Calculated formation energy, density and mean nearest-neighbour distance of crystals of space group Amm2

The values in this table come from PW91 calculations in SIESTA and cover the formation energy, density and mean nearest-neighbour distance of 9 crystals of space group Amm2. The mean atomic mass column derives from the formula of each crystal, not from the calculations.

\begin{tabular}{lrrrr}
\hline
crystal & mean atomic mass (u) & formation energy (eV/atom) & density (g/cm³) & mean nearest-neighbour distance (Å) \\
\hline
TiAl4Mo & 42 & -0.3073 & 4.42 & 2.689 \\
Na4Au2CS & 66 & -0.1781 & 5.41 & 2.470 \\
Na4Au2SeC & 72 & -0.1592 & 5.64 & 2.526 \\
BaTiO3 & 47 & -3.3130 & 5.79 & 2.073 \\
HfTiW2Si8 & 68 & -0.1968 & 7.56 & 2.539 \\
LaZrCoAu & 122 & -0.2858 & 9.38 & 2.681 \\
LaNbCoAu & 122 & 0.0021 & 9.54 & 2.666 \\
Cu2AuSn & 111 & 0.0442 & 10.96 & 2.727 \\
Ag2AuSn & 133 & -0.0400 & 11.13 & 2.987 \\
\hline
\end{tabular}

The table shows a tendency for the formation energy to increase along with the mean atomic mass. Counter to this tendency, the formation energy of LaZrCoAu (-0.2858 eV/atom) is lower than that of Na4Au2SeC (-0.1592 eV/atom), even though the mean atomic mass of LaZrCoAu is higher (122 u vs 72 u). Ag2AuSn and Cu2AuSn also depart from the tendency: Ag2AuSn has the higher mean atomic mass (133 u against 111 u), yet its formation energy is lower (-0.0400 eV/atom against 0.0442 eV/atom). For the 6 crystals that contain gold, the mean formation energy comes to -0.1028 eV/atom. The remaining crystals average -1.2724 eV/atom. Of all entries, Cu2AuSn reaches the highest formation energy (0.0442 eV/atom), while BaTiO3 shows the lowest (-3.3130 eV/atom).